Table of Poisson's ratio, longitudinal speed of sound, Young's modulus and Debye temperature for crystals of space group P2 that contain oxygen

The following table holds calculated values of the Poisson's ratio, longitudinal speed of sound, Young's modulus and Debye temperature for 18 crystals of space group P2 that contain oxygen. The calculations were done with MACE-MPA-0 in MACE.

```
crystal     Poisson's ratio  longitudinal speed of sound (km/s)  Young's modulus (GPa)  elastic Debye temperature (K)
HfTiMo2O8              0.40                                 5.8                   92.2                          343.1
HfTi2NbO8              0.39                                 6.1                   98.7                          370.8
Hf2TiNbO8              0.38                                 5.6                  105.1                          343.7
Hf2TiTaO8              0.38                                 5.4                  115.1                          336.4
HfTi2WO8               0.37                                 5.7                  115.2                          369.9
Hf2TiSnO8              0.37                                 5.8                  127.8                          373.0
GaCuW2O8               0.35                                 5.2                  128.1                          370.7
ZnCdW2O8               0.35                                 4.8                  106.3                          331.5
HfSiGeSnO8             0.35                                 6.5                  188.1                          483.7
ScNb2InO8              0.33                                 6.7                  157.0                          481.4
CaHfTa2O8              0.33                                 5.3                  147.0                          382.9
Sc2TaNbO8              0.32                                 6.6                  173.0                          494.8
LuScTa2O8              0.32                                 5.5                  169.3                          409.2
LaYNb2O8               0.32                                 6.1                  145.8                          441.2
Dy2TaNbO8              0.31                                 5.4                  168.6                          406.3
ZrHfSn2O8              0.30                                 5.9                  181.7                          451.3
LuYTaNbO8              0.30                                 5.2                  150.1                          400.4
Si3SnO8                0.27                                 9.5                  377.9                          861.3
```

The Young's modulus and the Debye temperature broadly rise together: the crystals with a higher Young's modulus mostly have a higher Debye temperature. This does not hold for Hf2TiTaO8 and HfTi2NbO8. The Young's modulus of Hf2TiTaO8 is higher (115.1 GPa against 98.7 GPa), but its Debye temperature is lower, at 336.4 K against 370.8 K.